I calculated the shear modulus, mean nearest-neighbour distance and bulk modulus of 7 crystals of space group P31m with MACE-MPA-0, using MACE 0.3.16, and collected the results in the table below.

```
crystal       shear modulus (GPa)  mean nearest-neighbour distance (Å)  bulk modulus (GPa)
TaNbN                          99                               2.1623               279.0
B6As2PN3                       89                               1.7140               191.8
Al2GaB3P3N3                    68                               1.7930               118.0
Al6Sb3AsP2                     31                               2.4727                68.3
Ga3B2SbAs3N3                   31                               1.9308                71.4
In6SbAs5                       20                               2.6933                49.1
Mg3Hg3Se5S                     15                               2.5890                44.0
```

On the whole, a higher shear modulus goes with a higher bulk modulus in this table. The mean bulk modulus comes to 165.1 GPa over the 4 crystals that contain nitrogen, and to 53.8 GPa over all others.